For 10 crystals of two elements, the table reports formation energy, linear thermal expansion coefficient at 300 K and density as obtained from calculations with PET-OMAD-S. These calculations were carried out in UPET 0.3.1.

| crystal | formation energy (eV/atom) | linear thermal expansion at 300 K (×10⁻⁶/K) | density (g/cm³) |
|---|---|---|---|
| ZrSi (Pnma) | -1.0304 | 8.9 | 5.730 |
| ZrTe (WC type) | -0.9917 | 9.1 | 7.764 |
| TiB (Pnma) | -0.8883 | 6.5 | 4.683 |
| RuSi (CsCl type) | -0.7248 | 9.7 | 8.714 |
| WP (WC type) | -0.4885 | 4.9 | 12.526 |
| InRh (CsCl type) | -0.4346 | 12.3 | 11.155 |
| WAs2 (C2/m) | -0.1091 | 7.3 | 11.030 |
| CuPd3 (Cu3Au type) | -0.0520 | 12.4 | 11.508 |
| Te5Se (P1) | -0.0044 | 2.0 | 6.577 |
| NaMg5 (P-62m) | 0.0518 | 25.6 | 1.686 |

Across the table, the linear thermal expansion coefficient at 300 K is largest for NaMg5 and smallest for Te5Se. The two values are 25.6 ×10⁻⁶/K and 2.0 ×10⁻⁶/K. Within this table, the formation energy and the linear thermal expansion coefficient at 300 K show no evident correlation.